**Films that contain cobalt: work function, density of states near the Fermi level and surface energy**

This page collects calculated work function, density of states near the Fermi level and surface energy for 12 films that contain cobalt. The calculations used PBE in VASP.

```
crystal,crystal structure,film,work function (eV),DOS within 0.2 eV of the Fermi level (states/eV per atom),surface energy (J/m²)
CoTe2(010),Pnnm,15.7 Å,4.749,0.561,0.32
CoSb2(001),P2_1/c,5.8 Å,4.236,0.663,0.71
SrCoNiAs2(100),I-4m2,8.1 Å,3.880,0.609,0.75
Al2In2CoAu(11-20),R-3m,4.2 Å,4.082,0.668,0.90
CoNiIrSi6(100),I4mm,7.7 Å,4.806,0.332,1.34
CoPd(10-10),R-3m,4.6 Å,4.725,1.294,1.64
TiAlCo2(110),P4/mmm,6.2 Å,4.545,0.635,1.89
CoMoSi(110),half-Heusler,5.9 Å,4.699,0.622,1.99
AlCo(001),P2_13,6.9 Å,4.470,1.191,2.17
CoRh(11-20),R-3m,5.3 Å,4.488,1.321,2.20
FeCo(100),C2/m,8.5 Å,4.058,0.924,2.47
CoWP(100),Pnma,5.8 Å,4.932,1.169,2.81
```

In these crystals, surface energy and work function do not appear to be related in any clear way.